The mean nearest-neighbour distance and surface energy shown here for 15 films that contain mercury come from PET-MAD-S 1.6 calculations run in UPET 0.3.1.

| crystal | crystal structure | film | mean nearest-neighbour distance (Å) | surface energy (J/m²) |
|---|---|---|---|---|
| MgCd2HgSe4(010) | Cm | 6.4 Å | 2.5760 | 0.40 |
| Cd2HgTeS2(11-20) | P3m1 | 8.6 Å | 2.5400 | 0.24 |
| Zn2CdHgS4(010) | Cm | 9.9 Å | 2.3482 | 0.31 |
| Au9HgSn2(100) | C2 | 4.4 Å | 2.7483 | 0.72 |
| Hg2TeSe(11-20) | R3m | 6.7 Å | 2.6811 | 0.21 |
| CdHg2Se3(11-20) | P3m1 | 6.5 Å | 2.6162 | 0.30 |
| ZnHgS2(11-20) | P3m1 | 5.9 Å | 2.3265 | 0.31 |
| MgHg2SeS2(100) | I-4m2 | 8.4 Å | 2.4822 | 0.34 |
| CdHgTeSe(11-20) | R3m | 4.6 Å | 2.6436 | 0.21 |
| MgHgS2(11-20) | R3m | 8.1 Å | 2.4266 | 0.44 |
| HgS(10-10) | wurtzite | 11.0 Å | 2.4983 | 0.21 |
| HgCdTe2(11-20) | P3m1 | 6.9 Å | 2.7858 | 0.23 |
| Hg2SeS(110) | Pmc2_1 | 3.7 Å | 2.5085 | 0.17 |
| Hg2AsI(11-20) | R3m | 4.5 Å | 2.5757 | 0.08 |
| ZnCdHgTe3(010) | Imm2 | 6.9 Å | 2.7091 | 0.30 |

With 0.72 J/m², Au9HgSn2(100) has the highest surface energy listed, while Hg2AsI(11-20) has the lowest at 0.08 J/m². No clear relation between mean nearest-neighbour distance and surface energy can be seen in this table. Close in mean nearest-neighbour distance (2.5760 Å and 2.5757 Å), MgCd2HgSe4(010) and Hg2AsI(11-20) are clearly apart in surface energy (0.40 J/m² and 0.08 J/m²).